The table below lists the work function and surface energy of 7 films that contain silver, all calculated with PBEsol in the unnamed code.

```
crystal           crystal structure    film  work function (eV)  surface energy (J/m²)
InAgSn(010)                    Amm2   8.7 Å               4.210                   0.62
NiAg2Sn(100)                 Pmn2_1   4.6 Å               4.435                   0.92
Li6ZnAg(10-10)                 R-3m   5.2 Å               3.032                   0.60
Th2Ag(101)                   I4/mcm   9.1 Å               3.417                   1.37
Y4InAgHg2(11-20)               R-3m  10.3 Å               3.602                   1.04
Ag2Au7(10-10)                 P-31m   8.6 Å               4.806                   1.19
In2Ag(100)                   I4/mcm  10.2 Å               3.948                   0.76
```

The work function is largest for Ag2Au7(10-10) (4.806 eV) and smallest for Li6ZnAg(10-10) (3.032 eV). Comparing the surface energy with the work function, no clear trend emerges across these crystals.